Young's modulus and density for a set of crystals that contain carbon

The table lists the Young's modulus and density of 9 crystals that contain carbon, calculated with r2SCAN+D3(BJ) in the unnamed code.

| crystal | Young's modulus (GPa) | density (g/cm³) |
|---|---|---|
| CSO (R3m) | 10.0 | 1.597 |
| CO2 (rutile) | 12.0 | 1.743 |
| PH2C8OF3 (P-1) | 15.5 | 1.897 |
| PH2C8SF3 (P-1) | 18.0 | 1.966 |
| PH2SeC8F3 (P-1) | 16.7 | 2.315 |
| HgH4C3NCl2 (P-1) | 15.7 | 3.577 |
| Sc4CN3 (Pm-3m) | 354.0 | 4.194 |
| HgH4C3NF2 (P-1) | 23.8 | 4.494 |
| TiNbAsC (P4/mmm) | 287.3 | 6.735 |

Crystals with a higher Young's modulus mostly have a higher density as well. The trend fails for PH2C8SF3 against HgH4C3NCl2. With the higher Young's modulus (18.0 GPa against 15.7 GPa), PH2C8SF3 has the lower density (1.966 g/cm³ against 3.577 g/cm³). Mean density: 1.746 g/cm³ for the 3 crystals that contain oxygen, 3.880 g/cm³ for the rest.